## Calculated bulk modulus, maximum zone-centre phonon frequency without LO shift and Young's modulus of crystals of space group Pm that contain silicon

The following values are calculated, not measured: bulk modulus, maximum zone-centre phonon frequency without LO shift and Young's modulus for 19 crystals of space group Pm that contain silicon, obtained with MACE-MPA-0 in MACE.

| crystal | bulk modulus (GPa) | max. phonon at Γ, no LO shift (cm⁻¹) | Young's modulus (GPa) |
|---|---|---|---|
| SiGeSn2 | 52 | 355.5 | 53.13 |
| Si5Ge5Sn2 | 72 | 378.9 | 87.81 |
| Ni3Pd2Pt3Si4 | 184 | 409.8 | 106.44 |
| CoCuSiGe | 124 | 347.6 | 130.98 |
| Hf2TiNiSi4 | 145 | 386.9 | 144.80 |
| Pd4Si3Ge | 134 | 313.1 | 145.42 |
| Ni3RuSiGe3 | 141 | 317.8 | 160.81 |
| Ti2CoWSi4 | 166 | 413.3 | 168.42 |
| Ni3MoSi2Ge2 | 142 | 356.0 | 170.05 |
| Ni3PdSi3Ge | 149 | 372.0 | 170.20 |
| Zr4PtSi3 | 137 | 355.2 | 183.99 |
| NiPd2RuSi4 | 161 | 351.0 | 185.52 |
| NiIrSiGe | 170 | 386.9 | 190.52 |
| V4Ni4Si3Ge | 178 | 369.1 | 205.80 |
| CoNi2PtSi4 | 174 | 390.8 | 207.56 |
| NiPdRu6Si4 | 253 | 330.5 | 225.50 |
| NiPtRu2Si4 | 188 | 403.6 | 235.39 |
| CoNiRu2Si4 | 182 | 382.6 | 240.21 |
| HfTa3Si4 | 185 | 424.1 | 246.20 |

There is a general tendency for the bulk modulus to be higher in crystals whose Young's modulus is higher, with some departures. This does not hold for Zr4PtSi3 and Ni3Pd2Pt3Si4. Although the Young's modulus of Zr4PtSi3 is higher (183.99 GPa compared with 106.44 GPa), its bulk modulus is lower (137 GPa compared with 184 GPa).